Calculations with PBE in Quantum ESPRESSO gave the maximum zone-centre phonon frequency without LO shift, minimum optical phonon frequency, minimum direct gap and volume per atom of the 9 crystals that contain lithium shown below.

| crystal | structure | max. phonon at Γ, no LO shift (cm⁻¹) | min. optical phonon at Γ (cm⁻¹) | minimum direct gap (eV) | volume per atom (Å³) |
|---|---|---|---|---|---|
| Li3As | P6/mmm | 487.2 | 52 | 1.191 | 21.72 |
| LiBeSb | P6_3/mmc | 546.5 | −80 | 1.463 | 19.49 |
| LiYSeO | P3m1 | 476.1 | 89 | 1.852 | 19.14 |
| Li5CuSO2 | P4/mmm | 654.5 | 146 | 2.387 | 12.64 |
| Cs2LiInCl6 | Fm-3m | 259.7 | 47 | 2.725 | 28.86 |
| LiC | Immm | 1896.5 | 287 | 3.556 | 11.74 |
| Li4AgCl5 | I4/mmm | 341.1 | 29 | 3.811 | 18.68 |
| Cs2LiLuCl6 | Fm-3m | 269.0 | 47 | 5.387 | 29.15 |
| CaLiF3 | cubic perovskite | 539.6 | −95 | 6.600 | 10.63 |

The largest volume per atom in the table belongs to Cs2LiLuCl6 (29.15 Å³), the smallest to CaLiF3 (10.63 Å³). Crystals with a higher maximum zone-centre phonon frequency without LO shift tend to have a smaller volume per atom. Compare Li3As and Li4AgCl5. The maximum zone-centre phonon frequency without LO shift is higher for Li3As (487.2 cm⁻¹) than for Li4AgCl5 (341.1 cm⁻¹), while the volume per atom is larger for Li3As (21.72 Å³) than for Li4AgCl5 (18.68 Å³). Li5CuSO2 and CaLiF3 form a further exception. Although Li5CuSO2 has a higher maximum zone-centre phonon frequency without LO shift (654.5 cm⁻¹, compared with 539.6 cm⁻¹ for CaLiF3), its volume per atom is larger: 12.64 Å³, compared with 10.63 Å³. For the 3 entries that contain chlorine, the mean volume per atom comes to 25.56 Å³. For the rest it is 15.89 Å³.

With PBE, volumes are usually a little too large, which makes densities a little too low. Imaginary phonon frequencies are listed here as negative values. A structure with one or more of them is not stable in this form. Not all of these crystals need be attainable in practice. Calculations of this type cannot decide that, and some exist only on paper.